The table lists 11 crystals that contain tin with their mean nearest-neighbour distance, bulk modulus, Young's modulus and formation energy. All values were calculated with MACE-MPA-0 in MACE.

```
crystal,structure,mean nearest-neighbour distance (Å),bulk modulus (GPa),Young's modulus (GPa),formation energy (eV/atom)
Si5GeSn2,Pm,2.4237,73.64,82.1,0.0898
Ge3Sn5,P-43m,2.6917,41.48,36.7,0.0426
ScSn3N4,Pm-3m,2.4093,111.94,118.7,0.0354
CoPtSn4,P4/mmm,2.7289,87.32,81.4,-0.2765
AgPd2Sn,Pmm2,2.8312,106.28,62.0,-0.3301
MgSnPbS3,P3m1,2.8094,55.86,65.0,-0.7335
CdCu2SnO4,P312,1.9412,101.77,83.1,-1.1474
InAgSnO4,Pmc2_1,2.1454,97.73,54.5,-1.2788
BaAl2SnO6,P4/mmm,2.0510,163.67,102.8,-2.3668
Si3SnO8,P2,1.7980,268.07,377.9,-2.4085
HfSi2SnO8,Immm,1.8508,226.13,323.1,-2.6332
```

In most cases, a crystal with a higher Young's modulus has a smaller mean nearest-neighbour distance. This is a tendency, not a law. Compare CoPtSn4 and InAgSnO4: Young's modulus 81.4 GPa and 54.5 GPa, mean nearest-neighbour distance 2.7289 Å and 2.1454 Å. Here the crystal with the higher Young's modulus has the larger mean nearest-neighbour distance, against the trend. The mean nearest-neighbour distance is largest for AgPd2Sn (2.8312 Å) and smallest for Si3SnO8 (1.7980 Å).